Here we give calculated elastic constant C12, longitudinal speed of sound and minimum optical phonon frequency for 9 crystals of two elements. All values come from MACE-MPA-0 runs in MACE 0.3.16.

```
crystal    structure  C12 (GPa)  longitudinal speed of sound (km/s)  min. optical phonon at Γ (cm⁻¹)
SnS2           Fd-3m       29.5                                4.25                            57.89
WAs2        P6_3/mmc       43.1                                4.09                            23.17
Ti2Zn       P6_3/mmc       83.9                                5.84                            61.83
Co4Rh         I4/mmm       89.9                                6.03                           112.72
NbZn2    cubic Laves       95.2                                5.46                           103.96
Sn3N4          Fd-3m      126.8                                6.03                            95.41
CuRh         WC type      166.8                                5.24                           105.82
V7Ir          I4/mmm      185.7                                5.97                           124.44
IrRu7          P-6m2      216.6                                6.95                            66.05
```

Looking across the table, elastic constant C12 and longitudinal speed of sound mostly move together, a higher elastic constant C12 usually meaning a higher longitudinal speed of sound. Compare CuRh and Co4Rh: CuRh has the higher elastic constant C12, 166.8 GPa against 89.9 GPa, yet its longitudinal speed of sound of 5.24 km/s is lower than the 6.03 km/s found for Co4Rh. In this set, the elastic constant C12 is highest for IrRu7 (216.6 GPa) and lowest for SnS2 (29.5 GPa).